### Volume per atom and density of states near the Fermi level of crystals that contain tantalum: calculated values

For 13 crystals that contain tantalum, the volume per atom and density of states near the Fermi level were calculated with PBEsol, using VASP. The results are collected in the following table.

| crystal | structure | volume per atom (Å³) | DOS within 0.2 eV of the Fermi level (states/eV per atom) |
|---|---|---|---|
| Ta2W | I4/mmm | 16.9 | 0.919 |
| Ta3Ag | Cu3Au type | 17.3 | 1.157 |
| TaVWN3 | Amm2 | 9.8 | 0.401 |
| TaWCN | P4/mmm | 10.5 | 0.511 |
| TaVH | Cm | 11.0 | 0.615 |
| Ta2VRu3Si3 | Amm2 | 14.1 | 0.757 |
| TaS | NiAs type | 15.0 | 0.598 |
| HfTaSnO6 | Imm2 | 10.7 | 0.108 |
| TaAu | P4/nmm | 17.2 | 0.988 |
| TaWMo3P5 | P3m1 | 14.4 | 0.394 |
| Ta2CS | P6_3/mmc | 13.3 | 0.362 |
| Ta6AlPt | Pm-3 | 17.0 | 1.188 |
| TaMoCN | P3m1 | 10.5 | 0.260 |

As a tendency, the volume per atom increased along with the density of states near the Fermi level across the table. This did not hold for TaVWN3 and HfTaSnO6. The density of states near the Fermi level of TaVWN3 was higher (0.401 states/eV per atom against 0.108 states/eV per atom), while its volume per atom was smaller (9.8 Å³ against 10.7 Å³). Crystals that contain carbon, of which there were 3, had a mean density of states near the Fermi level of 0.378 states/eV per atom, compared with 0.713 states/eV per atom for all others.